**Crystals of space group Cmcm: mean nearest-neighbour distance, density of states near the Fermi level and density**

Below are the mean nearest-neighbour distance, density of states near the Fermi level and density of 21 crystals of space group Cmcm. Each value was computed with r2SCAN in VASP.

```
crystal,mean nearest-neighbour distance (Å),DOS within 0.2 eV of the Fermi level (states/eV per atom),density (g/cm³)
CoHS2,1.935,0.182,3.75
TiGe2,2.603,0.278,6.65
CoB,1.944,0.325,7.58
MgSi,2.561,0.329,2.35
PtB,1.997,0.336,15.78
SrNiO2,2.047,0.354,5.33
NbSi2,2.515,0.378,5.50
AlSb,2.744,0.380,4.95
TiHS2,2.022,0.394,3.08
MnCu2Sn,2.671,0.400,8.32
LaNiSi2,2.538,0.405,5.86
BaPdS2O,2.284,0.444,5.30
LaCoGe2,2.542,0.539,7.44
ZrNi,2.638,0.563,7.53
ZrAl,2.764,0.596,5.01
Nb3Ru,2.721,0.624,9.37
AlRe3,2.613,0.676,16.57
TiAl,2.645,0.714,3.80
LaPd,3.056,0.744,7.95
Ti2Nb,2.760,1.214,5.93
Ti2V,2.638,1.216,5.11
```

The density of states near the Fermi level ranges from 0.182 states/eV per atom for CoHS2 to 1.216 states/eV per atom for Ti2V. Crystals with a higher density of states near the Fermi level tend to have a larger mean nearest-neighbour distance. Compare TiHS2 (density of states near the Fermi level 0.394 states/eV per atom, mean nearest-neighbour distance 2.022 Å) with TiGe2 (density of states near the Fermi level 0.278 states/eV per atom, mean nearest-neighbour distance 2.603 Å). The density of states near the Fermi level is higher for TiHS2, but the mean nearest-neighbour distance is smaller, contrary to the tendency. The tendency is also broken by AlRe3 and AlSb. Although the density of states near the Fermi level of AlRe3 is higher, at 0.676 states/eV per atom against 0.380 states/eV per atom, its mean nearest-neighbour distance of 2.613 Å is smaller than the 2.744 Å of AlSb.